## Crystals of space group I4/mmm compared by formation energy and volume per atom

Using SevenNet 0.13.0, the formation energy and volume per atom of 12 crystals of space group I4/mmm were calculated with SevenNet-0+D3(BJ). The results are set out in the table below. Unlike the other columns, the mean atomic mass was not calculated but taken from the formula.

```
crystal  formation energy (eV/atom)  mean atomic mass (u)  volume per atom (Å³)
HgI                         -0.4741                163.75                  35.1
HgBr                        -0.5841                140.25                  30.6
HgCl                        -0.6615                118.02                  27.9
Cs2HgF4                     -2.2323                 77.49                  22.9
K2HgF4                      -2.2020                 50.68                  19.9
Nb2O5                       -2.3766                 37.97                  19.5
KCuO                        -1.0012                 39.55                  19.2
HgF                         -1.1978                109.79                  19.1
Bi2SeO2                     -1.1131                105.79                  18.4
NaCuO                       -1.0064                 34.18                  14.7
Ti2N2O                      -1.9638                 27.95                  14.1
Li3Cl2F                     -2.2574                 18.45                  13.9
```

As a rule, though not always, the crystals whose formation energy is higher are also those whose mean atomic mass is higher. Not every pair fits, however. For NaCuO and Cs2HgF4 the formation energy is -1.0064 eV/atom and -2.2323 eV/atom, and the mean atomic mass is 34.18 u and 77.49 u, so the higher formation energy here goes with the lower mean atomic mass.

Dividing the table into the 4 crystals that contain fluorine and those that do not gives mean formation energy values of -1.9724 eV/atom and -1.1476 eV/atom respectively. Cs2HgF4 and Li3Cl2F have nearly the same formation energy (-2.2323 eV/atom and -2.2574 eV/atom), but clearly different mean atomic mass (77.49 u and 18.45 u).